This table holds calculated elastic constant C11 and effective hole mass for 8 crystals of space group P4/mmm. The calculations used PBEsol and were run in VASP.

| crystal | C11 (GPa) | hole mass (mₑ) |
|---|---|---|
| K3I2Br | 38 | 0.81 |
| Al5InN6 | 530 | 0.44 |
| LaSc2S4Cl | 96 | 0.61 |
| Ca2TiSnO6 | 299 | 1.12 |
| Rb4HCl3 | 26 | 1.86 |
| Y2ScAlO6 | 343 | 0.82 |
| SrHf2SnO6 | 363 | 0.48 |
| Sc2AlGaN4 | 461 | 0.25 |

The elastic constant C11 and the effective hole mass tend to move in opposite directions in this set. Ca2TiSnO6 does not follow this: its elastic constant C11 is higher than that of K3I2Br (299 GPa against 38 GPa), yet its effective hole mass is larger (1.12 mₑ against 0.81 mₑ). In this set, Rb4HCl3 has the largest effective hole mass and Sc2AlGaN4 the smallest effective hole mass, with values of 1.86 mₑ and 0.25 mₑ. Averaged over the 3 crystals that contain aluminium, the effective hole mass is 0.50 mₑ. For the rest it is 0.98 mₑ.